# Computed density and lattice parameter a of crystals of space group P-4m2 that contain silicon

This table lists the density and lattice parameter a of 9 crystals of space group P-4m2 that contain silicon, as calculated with PBE in SIESTA. Unlike the other columns, the mean atomic mass comes directly from the formula.

| crystal | density (g/cm³) | a (Å) | mean atomic mass (u) |
|---|---|---|---|
| Si3C | 2.65 | 3.46 | 24.07 |
| Si2GeC | 3.77 | 3.47 | 35.20 |
| Si3Ge | 3.02 | 3.94 | 39.22 |
| Si3Sn | 3.47 | 4.08 | 50.74 |
| Y3Si2F | 4.01 | 3.91 | 56.98 |
| Y4MnFe3Si4 | 5.32 | 3.99 | 57.54 |
| Y3SiGeF | 4.48 | 3.95 | 64.41 |
| La3Si2F | 4.92 | 4.19 | 81.98 |
| Ti2Pt2SiGe | 9.23 | 4.21 | 97.77 |

Of all entries, Ti2Pt2SiGe has the largest lattice parameter a, at 4.21 Å, and Si3C the smallest, at 3.46 Å. In most cases, the crystals whose mean atomic mass is higher also have a larger lattice parameter a. Y3SiGeF and Si3Sn go against this tendency. The mean atomic mass of Y3SiGeF is higher (64.41 u against 50.74 u), but its lattice parameter a is smaller (3.95 Å against 4.08 Å).